Point defects in crystals that contain titanium compared by defect formation energy and density of states near the Fermi level

This table holds defect formation energy and density of states near the Fermi level for 6 point defects in crystals that contain titanium. The values come from r2SCAN calculations in VASP.

```
crystal,crystal structure,defect,defect formation energy (eV),DOS within 0.4 eV of the Fermi level (states/eV per atom)
ZrHfTi2N4,C2/m,"Hf vacancy, cell of 31 atoms",2.19,0.31
ZrTiNbN3,Imm2,"Zr-on-Nb antisite, cell of 30 atoms",-1.52,0.37
TiAl6Mo,C2/m,"Al vacancy (next to 8 Al, 3 Mo and 1 Ti), cell of 23 atoms",2.21,0.38
HfTi3Si8,C222,"Ti-on-Si antisite (next to 2 Hf, 9 Si and 3 Ti), cell of 36 atoms",1.14,0.40
TiTaC,P3m1,"C vacancy, cell of 26 atoms",2.62,0.68
TiW,P2_1/m,"N interstitial, cell of 33 atoms",-2.85,1.02
```

The N interstitial in TiW has the highest density of states near the Fermi level in the table (1.02 states/eV per atom), and the Hf vacancy in ZrHfTi2N4 has the lowest (0.31 states/eV per atom). No clear trend links density of states near the Fermi level and defect formation energy across these crystals.

The defects are neutral, and their energies are for atoms exchanged with the pure elements.